## Computed maximum atomic spin moment and degree of spin polarisation near the Fermi level of selected crystals of space group Pmmm

Listed here are 17 crystals of space group Pmmm with their maximum atomic spin moment and degree of spin polarisation near the Fermi level. I obtained every value from WC calculations run in FLEUR MaX-R8.1. The crystal structures were relaxed beforehand with PBEsol.

```
crystal     max. spin moment of an atom (μB)  degree of spin polarisation (%)
AlRhRu                                  0.35                                3
AlCoNiIr                                1.03                               24
Co3Cu2Ru                                1.65                               44
Co3Ni2Ru                                1.68                               30
CoNi2Pt                                 1.82                               65
AlCoRh                                  1.83                               51
SrCaCo2O5                               2.07                               85
MnFeNi2                                 2.26                               40
Mn4AlGa3                                2.37                               27
Fe3Co3Ni2                               2.57                               37
Fe2NiPt                                 2.68                               37
Fe3Co3Pt2                               2.71                               43
Mn2AlAu                                 2.89                               44
SrCaMn2O5                               2.94                               28
Fe2Ni4PdPt                              3.00                               61
Mn2Ni5Pt                                3.09                               16
MnNi2Pt                                 3.10                               20
```

The maximum atomic spin moment is largest for MnNi2Pt and smallest for AlRhRu. For these crystals, maximum atomic spin moment and degree of spin polarisation near the Fermi level appear unrelated.